Calculations with PET-MAD-S 1.6 in UPET 0.3.1 provided the volume per atom and density of 9 crystals that contain selenium, which are presented in the following table. The mean atomic mass requires no calculation of the kind reported here, since it is fixed by the chemical formula.

\begin{tabular}{lrrr}
\hline
crystal & mean atomic mass (u) & volume per atom (Å³) & density (g/cm³) \\
\hline
PtTeSe (P3m1) & 133.88 & 24.2 & 9.184 \\
W2SeO9 (P4/mmm) & 49.22 & 13.0 & 6.280 \\
CuSe2 (Pnnm) & 73.83 & 19.6 & 6.265 \\
Sb3Se2 (P-42\_1m) & 104.64 & 29.4 & 5.906 \\
Li2Ag2TeSe (P4mm) & 72.70 & 20.6 & 5.863 \\
GaCuTeSe (I2\_12\_12\_1) & 84.96 & 24.6 & 5.742 \\
Cd2TeSe (Cm) & 107.85 & 32.0 & 5.595 \\
Ba3WSe6 (Fm-3m) & 106.97 & 32.8 & 5.422 \\
CaMgTe2Se8 (I-4) & 79.28 & 26.5 & 4.976 \\
\hline
\end{tabular}

With a volume per atom of 32.8 Å³, Ba3WSe6 stands at the top of the set. W2SeO9 stands at the bottom, with 13.0 Å³. For most pairs of crystals in the table, the one with the larger volume per atom also has the higher mean atomic mass. One departure from the trend concerns Sb3Se2 and PtTeSe. With 29.4 Å³ against 24.2 Å³, Sb3Se2 has the larger volume per atom, but its mean atomic mass (104.64 u) is lower than that of PtTeSe (133.88 u).